Calculated change in volume per atom, density of states near the Fermi level and distance to the site's neighbours of point defects in crystals that contain titanium

In this example we computed the change in volume per atom, density of states near the Fermi level and distance to the site's neighbours of 7 point defects in crystals that contain titanium. Every calculation used PBEsol and was run in VASP.

```
crystal     crystal structure                      defect  change in volume (%)  DOS within 0.4 eV of the Fermi level (states/eV per atom)  mean distance to neighbours (Å)
TiHClO                   Pmm2                      25% Te                 5.960                                                      0.461                           2.4864
TiAlNiRu                 P4mm                    12.5% Sc                 0.854                                                      0.418                           2.7892
TiPt8                  I4/mmm                    6.25% Ni                −1.452                                                      0.868                           2.7342
Ti2ZnCuSi4              P-4m2                    12.5% Ta                 0.403                                                      0.229                           2.7470
ZrHf2TiN4                Cmmm                       25% O                 0.208                                                      0.373                           2.2860
TiMo2                    Fmmm                    8.33% Zr                 0.908                                                      0.963                           2.7688
Ti4Nb3Al9              P4/mmm  Mn-doped, cell of 32 atoms                −0.882                                                      0.620                           2.7750
```

The highest density of states near the Fermi level in the table belonged to TiMo2 with 8.33% Zr, with 0.963 states/eV per atom, and the lowest to Ti2ZnCuSi4 with 12.5% Ta, with 0.229 states/eV per atom. Sorting the crystals by distance to the site's neighbours did not put the density of states near the Fermi level in any clear order. With a distance to the site's neighbours of 2.7688 Å, TiMo2 with 8.33% Zr was almost level with Mn-doped Ti4Nb3Al9 at 2.7750 Å. The density of states near the Fermi level, however, was 0.963 states/eV per atom for TiMo2 with 8.33% Zr and 0.620 states/eV per atom for Mn-doped Ti4Nb3Al9.